Calculated band gaps of crystals of space group Fd-3m

The table below lists the band gaps of 8 crystals of space group Fd-3m, calculated at the optB88-vdW level with SIESTA 5.4.2. Structural relaxation was carried out separately, with r2SCAN, prior to these calculations. The mean atomic mass column comes from the formula alone and involves no calculation.

```
crystal,mean atomic mass (u),band gap (eV)
Ta2C,124.64,0.00
Zr2C,64.82,0.00
Ti2C,35.91,0.00
Sc2C,33.97,0.00
MgZnO2,30.42,2.90
V2Si2O7,24.55,0.75
Sc2Si2O7,23.46,3.80
Al2Si2O7,20.19,3.85
```

Broadly, band gap and mean atomic mass move in opposite directions: where the band gap is larger, the mean atomic mass is usually lower. This does not hold for every pair. MgZnO2 has the larger band gap (2.90 eV against 0.75 eV for V2Si2O7), yet its mean atomic mass is higher: 30.42 u against 24.55 u. Averaged over the 4 crystals that contain carbon, the band gap is 0.00 eV. For the others the mean is 2.83 eV.